Band gap, mean nearest-neighbour distance and density of crystals that contain oxygen: calculated values

For each of 10 crystals that contain oxygen, the table gives the band gap, mean nearest-neighbour distance and density as calculated with r2SCAN in VASP.

```
crystal,structure,band gap (eV),mean nearest-neighbour distance (Å),density (g/cm³)
NaNO2,Imm2,2.8,1.5555,2.2
CsInMo2O8,P-3m1,4.6,1.9139,3.9
NaGaO2,P6_3/mmc,1.7,2.0380,4.2
YMg2TaO6,P4/mmm,1.0,2.1271,5.0
Zr2N2O,Cc,2.4,2.0658,5.8
BaNaZrBiO6,P4/nmm,2.0,2.2383,6.4
La2LuY3O9,P3m1,4.6,2.3156,6.7
Sr2HfSnO6,P4/mbm,3.7,2.1675,7.0
AlIn5WO12,P1,2.9,1.9726,7.2
La2LuYO6,P3m1,3.9,2.3222,7.2
```

- The mean density is 4.3 g/cm³ for the 3 crystals that contain sodium and 6.1 g/cm³ for all other crystals in the table.
- Where the density is higher, the mean nearest-neighbour distance is mostly larger too.
- An exception to this is AlIn5WO12. Its density (7.2 g/cm³) is higher than that of BaNaZrBiO6 (6.4 g/cm³), yet its mean nearest-neighbour distance (1.9726 Å) is smaller than the 2.2383 Å of BaNaZrBiO6.